### Calculated band gap, in-plane Young's modulus and mean nearest-neighbour distance of single layers that contain sulfur

Calculated values of band gap, in-plane Young's modulus and mean nearest-neighbour distance for 6 single layers that contain sulfur follow. Method: r2SCAN+rVV10. Program: unnamed code.

| crystal | band gap (eV) | in-plane Young's modulus (N/m) | mean nearest-neighbour distance (Å) |
|---|---|---|---|
| MoS2 | 1.765 | 134.77 | 2.4030 |
| Mo2Te2SeS | 1.274 | 103.55 | 2.5353 |
| WS2 | 1.975 | 151.64 | 2.4062 |
| Pb2SeS | 1.817 | 39.58 | 2.7229 |
| MoTeS | 1.119 | 108.47 | 2.5207 |
| Mo3Se2S4 | 1.711 | 127.07 | 2.4293 |

The highest in-plane Young's modulus belongs to WS2 (151.64 N/m), the lowest in-plane Young's modulus to Pb2SeS (39.58 N/m). A higher in-plane Young's modulus tends to go with a smaller mean nearest-neighbour distance. WS2 and MoS2 run against the tendency. WS2 has the higher in-plane Young's modulus, 151.64 N/m against 134.77 N/m, yet the larger mean nearest-neighbour distance, 2.4062 Å against 2.4030 Å. Crystals that contain selenium (3 in the table) average 90.07 N/m in in-plane Young's modulus, the remaining ones 131.63 N/m.